**Band gap and density of crystals with the wurtzite structure**

The table below lists the band gap and density of 11 crystals with the wurtzite structure, all calculated with PBE+D3(BJ) in VASP.

| crystal | band gap (eV) | density (g/cm³) |
|---|---|---|
| MgS | 3.55 | 2.1 |
| SiC | 2.26 | 3.2 |
| AlN | 4.22 | 3.3 |
| MgSe | 2.73 | 3.3 |
| MgTe | 2.57 | 3.8 |
| GaP | 1.38 | 4.1 |
| ZnS | 2.25 | 4.2 |
| SnCl | 0.00 | 5.1 |
| CdSe | 0.63 | 5.5 |
| ZnO | 0.76 | 5.6 |
| AgI | 1.37 | 5.7 |

- Crystals with a larger band gap tend to have a lower density.
- This does not hold for AgI compared with SnCl. With a larger band gap, 1.37 eV versus 0.00 eV, AgI nonetheless has a higher density, 5.7 g/cm³ versus 5.1 g/cm³.
- The crystals GaP and AgI have almost the same band gap, 1.38 eV and 1.37 eV, but clearly different values of density, 4.1 g/cm³ and 5.7 g/cm³.
- Splitting the table into the 3 crystals that contain magnesium and the rest gives mean values of density of 3.1 g/cm³ and 4.6 g/cm³, respectively.